For 9 crystals that contain sulfur, the band gaps were calculated with optB88-vdW in VASP 6.6.1. The results are given below. The calculations use geometries relaxed earlier with PBE. The column for mean atomic mass is derived from the formula of each crystal and involves no calculation. Calculations of this kind do not show whether all of these crystals can be made. Some of them exist only on paper.

| crystal | mean atomic mass (u) | band gap (eV) |
|---|---|---|
| RbAu3S2 (C2/m) | 123 | 1.25 |
| Pb4Te2SeS (Pmm2) | 149 | 0.49 |
| Rb2PtS2 (Immm) | 86 | 1.16 |
| MgCu2SiS4 (P-3m1) | 38 | 0.00 |
| Ta2S5 (I4/mmm) | 75 | 0.00 |
| Ge4SeS3 (R3m) | 58 | 0.42 |
| WS3 (P4/nmm) | 70 | 0.00 |
| SnPbSeS (R3m) | 109 | 0.17 |
| Ge3SnS4 (Cmmm) | 58 | 0.00 |

There is a positive tendency: where the band gap is larger, the mean atomic mass is usually higher. Ge4SeS3 is an exception to this: its band gap is larger than that of Ta2S5 (0.42 eV against 0.00 eV), yet its mean atomic mass is lower (58 u against 75 u).